## Calculated surface energy and mean nearest-neighbour distance for films with (11-20) faces that contain gold

We calculated surface energy and mean nearest-neighbour distance for 7 films with (11-20) faces that contain gold with PET-MAD-S 1.6, using UPET 0.3.1. The table gives the results.

```
crystal,crystal structure,film,surface energy (J/m²),mean nearest-neighbour distance (Å)
Li4CuAuSb2(11-20),R3m,9.0 Å,0.520,2.65
CuAu6(11-20),R-3m,5.8 Å,1.113,2.66
Li2Mg4CoAu(11-20),R-3m,11.3 Å,1.006,2.67
AuSbTe2(11-20),R3m,4.2 Å,0.335,2.70
AuSn(11-20),NiAs type,4.3 Å,0.601,2.75
InAgAu3(11-20),P3m1,9.2 Å,0.737,2.76
InAu2Bi(11-20),P-6m2,6.6 Å,0.640,2.80
```

The largest mean nearest-neighbour distance is found for InAu2Bi(11-20) and the smallest mean nearest-neighbour distance for Li4CuAuSb2(11-20), at 2.80 Å and 2.65 Å. The mean nearest-neighbour distance and the surface energy show no clear relation in this table.